The net spin moment per atom and density of states near the Fermi level of 14 crystals that contain iron were determined by rSCAN calculations in VASP 6.6.1 and are presented below. The crystal structures were relaxed beforehand with PBE.

```
crystal,structure,net moment per atom (μB),DOS within 0.2 eV of the Fermi level (states/eV per atom)
FeNi2Pt,P4mm,1.19,1.0
La2AlFeO6,P4/mmm,0.47,0.1
FeCoPd2,Cmmm,1.48,0.7
Fe3Co2Pd,Cmmm,2.19,0.8
FeCoNi2,Cmmm,1.54,0.6
Li2FeTe2,P-4m2,0.80,0.2
FeNi,CsCl type,1.91,1.3
MnFeCo2Ni4,Pmm2,1.58,0.7
MnFeNi3Pt3,P4mm,1.30,0.5
FeNi,R-3m,1.76,0.9
MnFeNi3Pd3,P4mm,1.27,0.6
Fe3Mo3Ge2,Pmmm,0.93,0.6
FeCoPt2,Cmmm,1.52,0.6
MnFeCo3Ni3,P4mm,1.71,0.7
```

Of all entries, Fe3Co2Pd shows the largest net spin moment per atom, 2.19 μB, whereas the net spin moment per atom of La2AlFeO6, 0.47 μB, is the smallest. The density of states near the Fermi level generally follows the net spin moment per atom, being higher in crystals whose net spin moment per atom is larger. One departure from the trend concerns FeCoNi2 and FeNi2Pt: the net spin moment per atom of FeCoNi2 is larger (1.54 μB versus 1.19 μB), yet its density of states near the Fermi level (0.6 states/eV per atom) is lower than that of FeNi2Pt (1.0 states/eV per atom). Likewise, MnFeNi3Pt3 does not follow the trend when compared with Fe3Mo3Ge2: its net spin moment per atom is larger (1.30 μB against 0.93 μB), whereas its density of states near the Fermi level, at 0.5 states/eV per atom, is lower than the 0.6 states/eV per atom of Fe3Mo3Ge2.

The present calculations do not address whether each of these crystals can be prepared, and certain of them are purely hypothetical.